This table holds distance to the site's neighbours and change in volume per atom for 12 point defects in crystals that contain carbon. The calculations used PET-OMAD-S as implemented in UPET.

```
crystal	crystal structure	defect	mean distance to neighbours (Å)	change in volume (%)
Ti2TaSi3C6	P3m1	16.7% N	1.98	-1.452
WMoSi4C6	P3m1	B-doped, cell of 48 atoms	1.74	-1.332
SiGe2C	Cm	6.25% Ga	2.24	-0.557
Si4GeC3	P-4m2	N-doped, cell of 32 atoms	1.94	-0.357
TaC	I4/mmm	N-doped, −1.6% biaxial strain in the (001) plane, cell of 32 atoms	2.27	-0.059
Hf6TaC7	C2/m	7.14% B	2.33	0.837
TiWCS	P-6m2	Br-doped, cell of 32 atoms	2.74	1.880
ZrHfCN	P3m1	S-doped, cell of 36 atoms	2.45	2.469
Si4Ge4PbC	Imm2	5% Sb	2.58	2.632
W2C	P-31m	P-doped, cell of 27 atoms	2.30	3.140
WC	Immm	Ge-doped, −1.5% biaxial strain in the (110) plane, cell of 32 atoms	2.43	3.249
Ta4W2CN5	Pm	S-doped, cell of 24 atoms	2.35	3.763
```

A larger distance to the site's neighbours tends to go with a larger change in volume per atom. Br-doped TiWCS and S-doped Ta4W2CN5 break the trend. With 2.74 Å, the distance to the site's neighbours of Br-doped TiWCS is larger than the 2.35 Å of S-doped Ta4W2CN5. The change in volume per atom of Br-doped TiWCS is smaller, though: 1.880 % against 3.763 %. This also happens for S-doped ZrHfCN and P-doped W2C. S-doped ZrHfCN has the larger distance to the site's neighbours, 2.45 Å compared with 2.30 Å. Still, the change in volume per atom of S-doped ZrHfCN is smaller, 2.469 % compared with 3.140 %. Of all crystals here, S-doped Ta4W2CN5 has the largest change in volume per atom (3.763 %) and Ti2TaSi3C6 with 16.7% N the smallest change in volume per atom (−1.452 %).